The values of effective hole mass and band gap shown here for 6 crystals of space group P3m1 were obtained from calculations with PBE, run in CP2K 2026.2. Before these calculations, all structures were relaxed with PBEsol. The mean atomic mass is not a result of the calculations, but follows directly from the chemical formula.

```
crystal	hole mass (mₑ)	mean atomic mass (u)	band gap (eV)
HfSi2SnO8	2.114	40.11	2.96
Ti2Si3C5	0.868	24.00	1.22
Mg8SeS7	0.686	31.11	2.62
Y6AlGaN8	0.491	46.39	1.16
ZnSnSe2	0.358	85.51	0.32
MgCd2Te2Se	0.252	97.22	0.64
```

- The band gap ranges from 0.32 eV for ZnSnSe2 to 2.96 eV for HfSi2SnO8.
- Crystals with a larger band gap tend to have a larger effective hole mass as well, though not in every case.
- The comparison of Mg8SeS7 with Ti2Si3C5 runs against the tendency: the band gap of Mg8SeS7 is larger (2.62 eV against 1.22 eV), whereas its effective hole mass is smaller (0.686 mₑ against 0.868 mₑ).

Calculations of this kind do not show whether all of these crystals can be made, and some of them exist only on paper.